The table lists the electron affinity, band gap and ionisation energy of 9 single layers, which we calculate with WC in GPAW. We use crystal structures that were previously relaxed with PBEsol.

| crystal | electron affinity (eV) | band gap (eV) | ionisation energy (eV) |
|---|---|---|---|
| CrIBr2 | 4.5 | 1.417 | 5.9 |
| ZrHfP2Cl2 | 4.7 | 1.156 | 5.9 |
| CrClO | 4.8 | 0.710 | 5.6 |
| GeO | 3.5 | 2.090 | 5.6 |
| ZrHfP2I2 | 4.3 | 1.140 | 5.5 |
| MnCdBr4 | 4.1 | 1.800 | 5.9 |
| ZrHfP2ICl | 4.5 | 1.079 | 5.6 |
| PbO | 2.0 | 2.696 | 4.7 |
| CrBr3 | 4.5 | 1.606 | 6.1 |

CrClO has the largest electron affinity in the table (4.8 eV), and PbO has the smallest electron affinity (2.0 eV). The data show a broad trend in which the electron affinity is smaller where the band gap is larger. Compared with ZrHfP2I2, CrIBr2 has a larger band gap (1.417 eV against 1.140 eV) but a larger electron affinity (4.5 eV against 4.3 eV), contrary to the trend. Separating the 3 crystals that contain oxygen from the rest gives mean values of electron affinity of 3.4 eV and 4.4 eV, respectively.